Density and mean nearest-neighbour distance for a set of crystals that contain germanium

This table gives the density and mean nearest-neighbour distance of 7 crystals that contain germanium. The figures were calculated, using PBEsol within GPAW 26.7.0. We include the mean atomic mass for comparison, but it is derived from the formula rather than from the calculations.

```
crystal	density (g/cm³)	mean atomic mass (u)	mean nearest-neighbour distance (Å)
Si3Ge (Pmm2)	3.14	39.2	2.37
Si2GeC3 (Cm)	3.59	27.5	1.73
Si4GeSn2C5 (P3m1)	4.88	40.2	1.98
CaAgGe (P-62m)	5.89	73.5	2.82
NbGeC2 (P3m1)	6.08	47.4	2.02
Ti2V2SiGe3 (Fmm2)	6.31	55.4	2.62
V6CdGe (Pm-3)	7.36	61.3	2.38
```

- The largest mean nearest-neighbour distance in the table belongs to CaAgGe, at 2.82 Å, and the smallest to Si2GeC3, at 1.73 Å.
- As a general trend, a crystal with a larger mean nearest-neighbour distance tends to have a higher mean atomic mass too.
- The trend does not hold for Si3Ge and Si4GeSn2C5. Although the mean nearest-neighbour distance of Si3Ge is larger (2.37 Å against 1.98 Å), its mean atomic mass of 39.2 u is lower than the 40.2 u of Si4GeSn2C5.
- The crystals Si3Ge and V6CdGe have nearly the same mean nearest-neighbour distance (2.37 Å and 2.38 Å) but clearly different mean atomic masses (39.2 u and 61.3 u).